# Crystals of space group I4/mcm: minimum direct gaps

For 16 crystals of space group I4/mcm we calculated minimum direct gaps with HSE06@PBE, using GPAW, and collected the results in the table. Before these calculations, the structures were relaxed with PBEsol. The mean atomic mass is fixed by the chemical formula rather than computed.

```
crystal,mean atomic mass (u),minimum direct gap (eV)
SrZrO3,45.4,5.69
LaAlO3,42.8,5.36
Cs3CdCl5,76.5,5.00
KAuF4,52.0,4.59
KAgF4,37.2,3.96
NaGaS2,39.2,3.74
SrSnO3,50.9,3.47
SrBe2N2,26.7,3.41
PbZrO3,69.3,3.30
NaGaSe2,62.7,2.58
RbLuTe2,128.9,2.57
RbInTe2,113.9,2.08
KInTe2,102.3,1.90
TlAgI2,141.5,1.83
CsPbI3,144.2,1.82
NaGaTe2,87.0,0.84
```

The minimum direct gap ranges from 0.84 eV for NaGaTe2 up to 5.69 eV for SrZrO3. Crystals with a larger minimum direct gap mostly have a lower mean atomic mass. Cs3CdCl5 and SrBe2N2 go against this. The minimum direct gap is 5.00 eV for Cs3CdCl5 and 3.41 eV for SrBe2N2, while the mean atomic mass is 76.5 u for Cs3CdCl5 and 26.7 u for SrBe2N2, so Cs3CdCl5 has the higher mean atomic mass despite its larger minimum direct gap. The minimum direct gap drops steadily along NaGaS2 3.74 eV, NaGaSe2 2.58 eV, NaGaTe2 0.84 eV, where a single element is replaced by the next one down its group. The minimum direct gap hardly differs between NaGaSe2 and RbLuTe2, at 2.58 eV and 2.57 eV, while the mean atomic mass is 62.7 u for NaGaSe2 and 128.9 u for RbLuTe2.